## Computed surface energy and mean nearest-neighbour distance of selected films that contain phosphorus

The table lists the surface energy and mean nearest-neighbour distance of 10 films that contain phosphorus, calculated with SevenNet-0 in SevenNet 0.13.0.

| crystal | crystal structure | film | surface energy (J/m²) | mean nearest-neighbour distance (Å) |
|---|---|---|---|---|
| TaNbP2(010) | Pmm2 | 11.6 Å | 2.1 | 2.499 |
| VP(10-10) | NiAs type | 5.3 Å | 1.3 | 2.384 |
| Al2AsP(010) | Cm | 7.9 Å | 0.7 | 2.364 |
| AlB2SbP2(11-20) | P3m1 | 7.2 Å | 0.5 | 2.063 |
| Si2P2O(010) | Cmc2_1 | 9.5 Å | 0.5 | 1.887 |
| SnP(001) | rock salt | 16.8 Å | 0.3 | 2.706 |
| MoP(11-20) | WC type | 9.6 Å | 1.5 | 2.417 |
| GaInSbP(11-20) | P3m1 | 6.4 Å | 0.3 | 2.522 |
| NbP(110) | I4_1md | 7.1 Å | 1.7 | 2.453 |
| BP(110) | zinc blende | 9.6 Å | 1.3 | 1.922 |

In this set, surface energy and mean nearest-neighbour distance do not appear to be related in any clear way.